Calculated values of maximum atomic spin moment, outward shift of the neighbours and maximum gap near the Fermi level for point defects in crystals that contain tantalum

We calculated the maximum atomic spin moment, outward shift of the neighbours and maximum gap near the Fermi level of 6 point defects in crystals that contain tantalum with r2SCAN in VASP 6.6.1. The table reports the results.

```
crystal    crystal structure                                       defect  max. spin moment of an atom (μB)  mean outward shift of neighbours (Å)  max. gap near the Fermi level (eV)
TaAgO3                  R-3c                 Ag vacancy, cell of 39 atoms                               0.1                                  0.04                                 2.4
KTaO3       cubic perovskite                 Ta vacancy, cell of 34 atoms                               0.6                                  0.13                                 2.2
YScTa2O8                  P2   Ta vacancy (site 2 of 2), cell of 23 atoms                               1.2                                  0.28                                 2.5
Lu2TaNbO8                 P2   Lu vacancy (site 1 of 2), cell of 23 atoms                               0.5                                  0.16                                 2.8
La2TaNbO8                 P2   La vacancy (site 2 of 2), cell of 23 atoms                               0.5                                  0.14                                 2.3
Rb3TaO8                I-42m  Rb vacancy (12-fold site), cell of 23 atoms                               0.1                                  0.05                                 3.8
```

The outward shift of the neighbours is largest for the Ta vacancy in YScTa2O8 (0.28 Å). It is smallest for the Ag vacancy in TaAgO3 (0.04 Å). The maximum atomic spin moment and the outward shift of the neighbours mostly rise together in this table. Compare the Ta vacancy in KTaO3 with the Lu vacancy in Lu2TaNbO8. The maximum atomic spin moment is 0.6 μB for the Ta vacancy in KTaO3 and 0.5 μB for the Lu vacancy in Lu2TaNbO8. The outward shift of the neighbours, however, is 0.13 Å for the Ta vacancy in KTaO3 and 0.16 Å for the Lu vacancy in Lu2TaNbO8, so it is smaller for the Ta vacancy in KTaO3.